This table contains the density and volume per atom of 9 crystals of space group R3m. All values were obtained from calculations with PET-OMAD-S in UPET 0.3.1.

```
crystal      density (g/cm³)  volume per atom (Å³)
Be4CdSe2S3             3.895                 17.16
Li2Ag                  4.013                 16.79
BePbP2                 5.598                 20.63
CdSnAs2                5.605                 28.22
GaCuO2                 5.789                 11.85
CdRuAsP                6.304                 21.03
Cd2SnPb2Te5            7.673                 30.21
PbTiO3                 8.168                 12.32
Ag4HgRh2Si            11.501                 15.63
```

For the crystals considered here, the volume per atom and the density vary largely independently of each other. The relation used throughout is that density equals mean atomic mass over volume per atom. Expressed in u and Å³, this ratio is converted to g/cm³ by a factor of 1.6605. Of the crystals in the table, Cd2SnPb2Te5 has the largest volume per atom (30.21 Å³) and GaCuO2 the smallest (11.85 Å³).